Every value in the table below is a calculated one: VASP was used with r2SCAN to obtain the lattice parameter b and volume per atom of 20 crystals of space group P2/m that contain nitrogen.

| crystal | b (Å) | volume per atom (Å³) |
|---|---|---|
| HfTi7N8 | 3.03 | 9.8 |
| HfMo3N4 | 2.92 | 10.4 |
| HfNb2VN4 | 3.10 | 10.6 |
| HfW2N3 | 2.97 | 10.6 |
| ZrHfTi2N4 | 3.12 | 10.8 |
| Ta6CN5 | 3.12 | 10.8 |
| HfTa2N3 | 3.13 | 10.9 |
| ZrHfTiN3 | 3.16 | 11.1 |
| Hf5TiN6 | 3.17 | 11.2 |
| Zr2HfTiN4 | 3.18 | 11.3 |
| ZrHf5N6 | 3.19 | 11.6 |
| Zr6HfRuN8 | 3.23 | 11.7 |
| ScInN2 | 3.26 | 12.1 |
| LuScIn2N4 | 3.32 | 12.6 |
| Y3Sc2AlN6 | 3.28 | 12.6 |
| Ta2WMoCN | 3.07 | 13.0 |
| Ta2Mo2CN | 3.07 | 13.0 |
| Y3Sc2GaN6 | 3.30 | 13.0 |
| Y2ScInN4 | 3.37 | 13.4 |
| CaZn2N2 | 3.30 | 13.5 |

CaZn2N2 stands out with the largest volume per atom in the table (13.5 Å³), while the smallest volume per atom belongs to HfTi7N8 (9.8 Å³). As a rule, though not without exceptions, the crystals whose lattice parameter b is larger also have a larger volume per atom. Not every pair follows this pattern. Compare Zr2HfTiN4 and Ta2WMoCN: Zr2HfTiN4 has the larger lattice parameter b, 3.18 Å to 3.07 Å, and still its volume per atom, 11.3 Å³, is smaller than the 13.0 Å³ of Ta2WMoCN. The 11 crystals that contain hafnium have a mean volume per atom of 10.9 Å³, while the rest average 12.7 Å³.